**Defect formation energy and maximum shift of a host atom of oxygen interstitials: calculated values**

For 13 oxygen interstitials I computed the defect formation energy and maximum shift of a host atom with MACE-MPA-0 in MACE 0.3.16. The table gives the results.

| crystal | crystal structure | defect | defect formation energy (eV) | max. shift of a host atom (Å) |
|---|---|---|---|---|
| CaSeO4 | P6_222 | O interstitial, cell of 37 atoms | 1.6 | 1.29 |
| Sc2AlInO6 | R3 | O interstitial, cell of 41 atoms | 1.6 | 0.78 |
| MgZn4O5 | Cm | O interstitial, cell of 31 atoms | 1.5 | 0.77 |
| In2CuO4 | spinel | O interstitial, cell of 29 atoms | 1.4 | 0.48 |
| Al3Ga2BN6 | P31m | O interstitial, cell of 37 atoms | 1.3 | 0.51 |
| CsKBr2 | R-3m | O interstitial, cell of 29 atoms | 0.6 | 0.51 |
| Ba2TaBiO6 | Pmm2 | O interstitial, cell of 31 atoms | -1.0 | 0.76 |
| Ba2TiTaO6 | P4/mmm | O interstitial, cell of 31 atoms | -1.1 | 1.05 |
| Al2GaAsP2 | Imm2 | O interstitial, cell of 31 atoms | -2.1 | 0.50 |
| Ta2NbN3 | P-62c | O interstitial, cell of 37 atoms | -2.2 | 0.22 |
| Nb15In | Pm-3m | O interstitial, cell of 33 atoms | -2.7 | 0.38 |
| BaCuN | C2/c | O interstitial, cell of 37 atoms | -2.8 | 0.25 |
| Si3C | P3m1 | O interstitial, cell of 37 atoms | -3.0 | 0.48 |

In general, where the defect formation energy is higher, the maximum shift of a host atom tends to be larger too. The O interstitial in In2CuO4 and the O interstitial in Ba2TiTaO6 go against this. The O interstitial in In2CuO4 has the higher defect formation energy of the two (1.4 eV against -1.1 eV), but its maximum shift of a host atom of 0.48 Å is smaller than the 1.05 Å of the O interstitial in Ba2TiTaO6. Taking the 6 crystals that contain oxygen separately, I get a mean defect formation energy of 0.7 eV. The other crystals average -1.6 eV. I treat the defects as neutral and give their energies for exchange of atoms with the pure elements.